**Computed work function and density of states near the Fermi level of films with (110) faces that contain germanium**

The data set covers 10 films with (110) faces that contain germanium. For each crystal it gives work function and density of states near the Fermi level, calculated with PBEsol using VASP 6.6.1.

| crystal | crystal structure | film | work function (eV) | DOS within 0.2 eV of the Fermi level (states/eV per atom) |
|---|---|---|---|---|
| Li2AgGe(110) | Heusler | 4.4 Å | 3.3 | 0.467 |
| HfTiSi2Ge2(110) | F222 | 8.6 Å | 4.2 | 0.624 |
| Ge3Sn4(110) | C2/m | 8.0 Å | 4.2 | 0.434 |
| TiTaSi2Ge2(110) | F222 | 8.5 Å | 4.3 | 0.612 |
| TiVGe4(110) | F222 | 6.4 Å | 4.4 | 0.606 |
| Al2Pt3Ge(110) | – | 13 Å, Ge at the surface | 4.6 | 0.388 |
| NiSiGe(110) | – | 8 Å, Si at the surface | 4.7 | 0.284 |
| NiIrSiGe(110) | Pmm2 | 6.8 Å | 4.8 | 0.433 |
| ZnCo2Ge(110) | Heusler | 4.0 Å | 4.8 | 1.491 |
| AlNi2Ge(110) | – | 8 Å, Ge at the surface | 4.8 | 0.556 |

The 3 crystals that contain nickel have a mean work function of 4.8 eV. The others have a mean of 4.3 eV. In this table, density of states near the Fermi level and work function show no clear relation.